The following table collects calculated values of the defect formation energy, outward shift of the neighbours and gap between filled and empty levels for 9 point defects in crystals that contain boron. Each value was obtained with rev-vdW-DF2, as implemented in VASP 6.6.1.

```
crystal,crystal structure,defect,defect formation energy (eV),mean outward shift of neighbours (Å),gap between filled and empty levels (eV)
GaBS2,P-6m2,"Ga-on-B antisite, cell of 32 atoms",-0.261,0.299,1.25
AlB2N3,Cm,"Al-on-B antisite, cell of 36 atoms",1.076,0.196,3.12
BPS4,I222,"P-on-S antisite, +2.4% biaxial strain in the (001) plane, cell of 36 atoms",1.832,-0.009,0.47
BN,P-6m2,"N vacancy (site 2 of 2), −3% biaxial strain in the (0001) plane, cell of 35 atoms",4.336,-0.151,0.06
ScB7N8,Cm,"N vacancy (site 5 of 8), cell of 47 atoms",5.491,0.023,0.00
Al2GaBN4,Pm,"N vacancy (next to 4 Al), cell of 31 atoms",5.542,-0.010,0.00
BP,P-6m2,"P vacancy (site 1 of 2), cell of 35 atoms",6.552,-0.053,0.00
AlB3N4,Pm,"N vacancy (site 1 of 4), cell of 31 atoms",6.579,0.124,0.27
AlBN2,Cm,"B vacancy, cell of 31 atoms",7.804,0.234,0.00
```

The gap between filled and empty levels and the defect formation energy tend to move in opposite directions. The tendency does not hold for the N vacancy in AlB3N4 and the N vacancy in ScB7N8. Of the two, the N vacancy in AlB3N4 has the larger gap between filled and empty levels, at 0.27 eV compared with 0.00 eV. Its defect formation energy, however, is higher: 6.579 eV compared with 5.491 eV. Only neutral defects are considered. The energies assume that atoms are exchanged with the pure elements.